The table below lists change in volume per atom and density of states near the Fermi level for 6 bismuth-doped crystals. These are calculated values, obtained with r2SCAN using VASP 6.6.1.

| crystal | crystal structure | defect | change in volume (%) | DOS within 0.4 eV of the Fermi level (states/eV per atom) |
|---|---|---|---|---|
| AlNi | CsCl type | Bi-doped, cell of 32 atoms | 5.694 | 0.36 |
| Pd2Si | P-62m | Bi-doped, cell of 27 atoms | 4.654 | 0.18 |
| Si2Ge3C | Cm | Bi-doped, cell of 36 atoms | 2.341 | 0.11 |
| IrSn2 | fluorite | Bi-doped, cell of 24 atoms | 1.407 | 0.41 |
| InTe | rock salt | Bi-doped, cell of 32 atoms | 1.260 | 0.44 |
| W | bcc | Bi-doped, cell of 32 atoms | 1.160 | 0.44 |

The density of states near the Fermi level and the change in volume per atom broadly run in opposite directions here. A higher density of states near the Fermi level usually means a smaller change in volume per atom, though not in every case. An example that does not fit is Bi-doped AlNi against Bi-doped Si2Ge3C: 0.36 states/eV per atom against 0.11 states/eV per atom in density of states near the Fermi level, but 5.694 % against 2.341 % in change in volume per atom, so the change in volume per atom of Bi-doped AlNi is larger.